Worked example with crystals that contain oxygen: minimum direct gaps

Below you will find 15 crystals that contain oxygen. Their minimum direct gaps were calculated with HSE06, and VASP 6.6.1 was the program used. For the geometry, the structures were taken as relaxed earlier with rVV10. Strictly speaking, the mean atomic mass is not a result of these calculations but a value that follows from the formula.

```
crystal           minimum direct gap (eV)  mean atomic mass (u)
CO (P2_13)                          7.828                  14.0
MoO3 (Cmcm)                         1.885                  36.0
MoO3 (P2_1/m)                       4.031                  36.0
Ga2Ge2O5 (P-3m1)                    1.702                  40.5
Ge3Sn5O8 (Cm)                       2.244                  58.7
W3MoO8 (P-6m2)                      1.892                  64.6
CdSn5O6 (Pm)                        2.151                  66.8
SnO (Pmn2_1)                        2.827                  67.4
WO2 (P6_3/mmc)                      2.208                  71.9
HfPdPbO4 (I4mm)                     1.602                  79.4
Sn5Pb3O8 (P4mm)                     1.368                  83.9
SnPbO2 (I-4m2)                      1.186                  89.5
SnPbO2 (Cmc2_1)                     2.412                  89.5
HfPtPbO4 (I4mm)                     1.900                  92.1
PbO (P4/nmm)                        3.109                 111.6
```

The largest minimum direct gap belongs to CO, at 7.828 eV. At the other end sits SnPbO2 (I-4m2), whose minimum direct gap of 1.186 eV is the smallest in the table. In this set of crystals, the mean atomic mass does not tell us much about the minimum direct gap. The two show no clear connection.